### Elastic constant C12, Poisson's ratio and elastic constant C44 for a set of crystals of three elements

Here we present elastic constant C12, Poisson's ratio and elastic constant C44 for 12 crystals of three elements, all calculated with r2SCAN+SOC in the unnamed code.

| crystal | structure | C12 (GPa) | Poisson's ratio | C44 (GPa) |
|---|---|---|---|---|
| PdMoSi2 | P4/mmm | 192.3 | 0.4374 | 5.3 |
| Cs2SnCl6 | Fm-3m | 8.5 | 0.2658 | 7.9 |
| Na2CdGe | F-43m | 25.6 | 0.2670 | 23.5 |
| Ga7Sb3P4 | R3 | 39.6 | 0.2297 | 41.4 |
| VRuSb | half-Heusler | 135.8 | 0.3611 | 50.1 |
| PdRuSi2 | P4/mmm | 144.7 | 0.3848 | 50.1 |
| In4PN3 | P-43m | 95.2 | 0.3252 | 62.3 |
| Y2Al5In | I4/mmm | 32.2 | 0.1719 | 63.4 |
| NbRuSb | half-Heusler | 131.4 | 0.3225 | 71.8 |
| TaRuSb | half-Heusler | 140.5 | 0.3211 | 78.8 |
| Ga4PN3 | P-43m | 114.7 | 0.2564 | 119.3 |
| Al4PN3 | P-43m | 121.8 | 0.2523 | 131.2 |

Among these crystals, PdMoSi2 has the highest Poisson's ratio (0.4374) and Y2Al5In the lowest (0.1719). As a general tendency, the elastic constant C12 is higher in crystals whose Poisson's ratio is higher.

Compare Cs2SnCl6 and Ga7Sb3P4: the Poisson's ratio is higher for Cs2SnCl6 (0.2658 against 0.2297), while the elastic constant C12 of Cs2SnCl6 is lower (8.5 GPa against 39.6 GPa). The mean Poisson's ratio comes to 0.3474 across the 4 crystals that contain ruthenium, and to 0.2757 across the others.